### The calculated defect formation energy and maximum gap near the Fermi level of a set of point defects in crystals that contain selenium

What follows is a set of 12 point defects in crystals that contain selenium, with the defect formation energy and maximum gap near the Fermi level of each worked out by calculation with rev-vdW-DF2 in VASP.

```
crystal      crystal structure                                                                       defect  defect formation energy (eV)  max. gap near the Fermi level (eV)
WMoTeSe3                  P3m1                             W-on-Se antisite (site 3 of 3), cell of 24 atoms                          5.63                               0.567
MoTeSe                   P-6m2                           Se-on-Mo antisite (next to 6 Se), cell of 24 atoms                          4.30                               0.306
Sb4Se3S3                P2_1/m                          Sb vacancy (next to 5 S and 1 Se), cell of 39 atoms                          2.93                               0.723
W2TeSe3                   C2/m                                                 Te vacancy, cell of 23 atoms                          2.41                               0.454
AlPSe4                    I222                                           Se-on-P antisite, cell of 36 atoms                          1.94                               0.891
PtSnSe2S2                   Pm                          S vacancy (next to 1 Pt and 2 Sn), cell of 23 atoms                          1.90                               0.499
Sb6Te7Se2                 C2/m                                   Sb vacancy (site 2 of 2), cell of 29 atoms                          1.66                               0.203
WMo3Se7S                  P3m1                                            Cu interstitial, cell of 37 atoms                          1.45                               0.400
GeSb2Te2Se2                R3m                                  Sb vacancy (next to 6 Se), cell of 27 atoms                          1.11                               0.339
Mo2TeSe2S                 P3m1                            Te-on-Se antisite (site 1 of 2), cell of 24 atoms                          0.71                               0.455
Ge4TeSe2S                   Pm                            Te-on-Se antisite (site 2 of 2), cell of 32 atoms                          0.44                               0.595
Ge2SeS                  Pmn2_1  Se-on-S antisite, +2.4% biaxial strain in the (010) plane, cell of 32 atoms                          0.24                               1.094
```

As far as this table goes, the defect formation energy and the maximum gap near the Fermi level seem to be unrelated. Of all the crystals here, the Se-on-S antisite in Ge2SeS has the largest maximum gap near the Fermi level, at 1.094 eV, and the Sb vacancy in Sb6Te7Se2 the smallest maximum gap near the Fermi level, at 0.203 eV. If the table is split in two, the 7 crystals that contain tellurium average 0.417 eV in maximum gap near the Fermi level, while the remaining ones average 0.721 eV.

The defects here are neutral, and their energies refer to atoms exchanged with the pure elements.